Mean nearest-neighbour distance and density of crystals that contain niobium

We report mean nearest-neighbour distance and density of 12 crystals that contain niobium, all computed with rev-vdW-DF2 using CP2K.

```
crystal	mean nearest-neighbour distance (Å)	density (g/cm³)
Ti2NbSnS8 (P-1)	2.47	3.80
NbSbI4Cl4 (Cmmm)	2.60	4.40
Nb3SnS8 (Imm2)	2.50	4.44
Sr2TiNbO6 (P4/mmm)	2.14	5.35
NbO2 (CdI2 type)	2.08	5.41
NbWMo2S8 (Pmm2)	2.43	5.46
NbSeS (R3m)	2.52	5.47
HfTiNb2Si8 (P2)	2.57	5.87
NbWS4 (Cm)	2.43	6.05
NbWMoSi6 (Fmm2)	2.63	7.11
NbN (rock salt)	2.21	8.20
NbW2 (I4/mmm)	2.76	15.39
```

NbW2 has the largest mean nearest-neighbour distance (2.76 Å), NbO2 the smallest (2.08 Å). Here the mean nearest-neighbour distance does not follow the density in any evident way.